Here we collect calculated Young's modulus and static permittivity for 10 crystals of space group Fm-3m. The calculations used PBEsol and were run in the unnamed plane-wave code.

```json
[
  {"crystal": "Sr2HfGeO6", "Young's modulus (GPa)": 269, "static relative permittivity": 30.6},
  {"crystal": "Na6CdBr8", "Young's modulus (GPa)": 26, "static relative permittivity": 6.4},
  {"crystal": "Ba2ZrPbO6", "Young's modulus (GPa)": 199, "static relative permittivity": 50.5},
  {"crystal": "Li6CdBr8", "Young's modulus (GPa)": 39, "static relative permittivity": 12.5},
  {"crystal": "K2MgZnF6", "Young's modulus (GPa)": 103, "static relative permittivity": 8.2},
  {"crystal": "Sr2SiGeO6", "Young's modulus (GPa)": 345, "static relative permittivity": 20.5},
  {"crystal": "Cs2ZrBr6", "Young's modulus (GPa)": 16, "static relative permittivity": 7.8},
  {"crystal": "Rb2SnCl6", "Young's modulus (GPa)": 17, "static relative permittivity": 7.8},
  {"crystal": "Sr2ZrPdO6", "Young's modulus (GPa)": 234, "static relative permittivity": 33.0},
  {"crystal": "CaSiF6", "Young's modulus (GPa)": 74, "static relative permittivity": 4.6}
]
```

Crystals with a higher static permittivity mostly have a higher Young's modulus as well, though this is a tendency and not a strict rule. Ba2ZrPbO6 and Sr2SiGeO6 go against this trend. Ba2ZrPbO6 has the higher static permittivity of the two (50.5 against 20.5), yet its Young's modulus (199 GPa) is lower than that of Sr2SiGeO6 (345 GPa).